### Calculated minimum direct gaps of crystals of two elements

The following table holds results for 11 crystals of two elements, namely their minimum direct gaps. These were computed with evGW@r2SCAN in VASP. Before these calculations, the structures had been relaxed with a different method, HSE06. No calculation is involved in the mean atomic mass, which is obtained from the formula.

```
crystal            minimum direct gap (eV)  mean atomic mass (u)
SiGe (P-3m1)                           1.5                    50
Ta2O5 (C2/m)                           6.2                    63
GeSe2 (I-42d)                          3.5                    77
ZnS (zinc blende)                      4.0                    49
ZrO2 (P2_1/c)                          5.9                    41
GeTe2 (P4_12_12)                       1.9                   109
SiO2 (I-42d)                          10.1                    20
MgS (wurtzite)                         6.1                    28
MgS (zinc blende)                      6.1                    28
MgS (rock salt)                        6.1                    28
GeO2 (P4_12_12)                        7.6                    35
```

The minimum direct gap ranges from 1.5 eV for SiGe to 10.1 eV for SiO2. Across most of the table, the crystals with a higher mean atomic mass are the ones with a smaller minimum direct gap.

One exception is Ta2O5 compared with ZrO2: its mean atomic mass is higher, 63 u against 41 u, but its minimum direct gap of 6.2 eV is larger than the 5.9 eV of ZrO2. Likewise, GeSe2 has a higher mean atomic mass than SiGe (77 u and 50 u), while its minimum direct gap is larger than that of SiGe (3.5 eV and 1.5 eV). If only the 4 crystals that contain oxygen are considered, the mean minimum direct gap is 7.5 eV. The remaining crystals give a mean of 4.2 eV.